The net spin moments per atom given here for 7 crystals that contain oxygen come from revTPSS calculations in VASP. All calculations use structures relaxed earlier with r2SCAN. Unlike the other columns, the mean atomic mass comes from the formula alone.

| crystal | structure | mean atomic mass (u) | net moment per atom (μB) |
|---|---|---|---|
| FeCO3 | R-3c | 23.2 | 0.8 |
| VO2 | P4_2/mnm | 27.6 | 0.3 |
| CoSnO3 | R-3 | 45.1 | 0.6 |
| Li3Fe3PdO8 | R-3m | 28.2 | 1.0 |
| TiNbSiGeO8 | I-4m2 | 30.8 | 0.1 |
| VCdO3 | Cmmm | 42.3 | 0.2 |
| Cu2H3ClO3 | P2_1/m | 23.7 | 0.1 |

The mean atomic mass and the net spin moment per atom show no clear relation in this table.